Calculated Fermi velocity and density of states near the Fermi level, crystals that contain carbon

For 9 crystals that contain carbon, the Fermi velocity and density of states near the Fermi level were calculated with PBEsol in GPAW and collected in the table below. Before these calculations, all structures were relaxed with r2SCAN. The column of mean atomic mass was derived from the chemical formula alone and was not calculated.

| crystal | mean Fermi velocity (×10⁵ m/s) | DOS within 0.2 eV of the Fermi level (states/eV per atom) | mean atomic mass (u) |
|---|---|---|---|
| TaC (rock salt) | 9.58 | 0.310 | 96 |
| TaNbCN (P4/mmm) | 8.21 | 0.410 | 75 |
| HfNbC2 (P4/mmm) | 6.90 | 0.304 | 74 |
| VC (rock salt) | 4.67 | 0.566 | 31 |
| TaWSiC (R3m) | 4.17 | 0.723 | 101 |
| NbWSiC (Pmm2) | 3.84 | 0.470 | 79 |
| TiWSiC (R3m) | 3.79 | 0.714 | 68 |
| NbC (WC type) | 3.58 | 0.841 | 52 |
| TaSiC2 (P3m1) | 3.38 | 0.482 | 58 |

TaC came out with the highest Fermi velocity (9.58 ×10⁵ m/s), while TaSiC2 had the lowest (3.38 ×10⁵ m/s). In most pairs of crystals, the one with the higher density of states near the Fermi level had the lower Fermi velocity. TaWSiC and TaSiC2 did not fit this. The density of states near the Fermi level of TaWSiC was higher (0.723 states/eV per atom against 0.482 states/eV per atom), but its Fermi velocity, 4.17 ×10⁵ m/s, was higher than the 3.38 ×10⁵ m/s of TaSiC2. Averaged over the 4 crystals that contain silicon, the Fermi velocity was 3.79 ×10⁵ m/s. For the remaining crystals the mean was 6.59 ×10⁵ m/s. TaC and HfNbC2 showed that a similar density of states near the Fermi level (0.310 states/eV per atom against 0.304 states/eV per atom) need not mean a similar Fermi velocity: they had 9.58 ×10⁵ m/s and 6.90 ×10⁵ m/s.

Some of the crystals listed here exist only on paper. The calculations did not establish whether each of them can be made.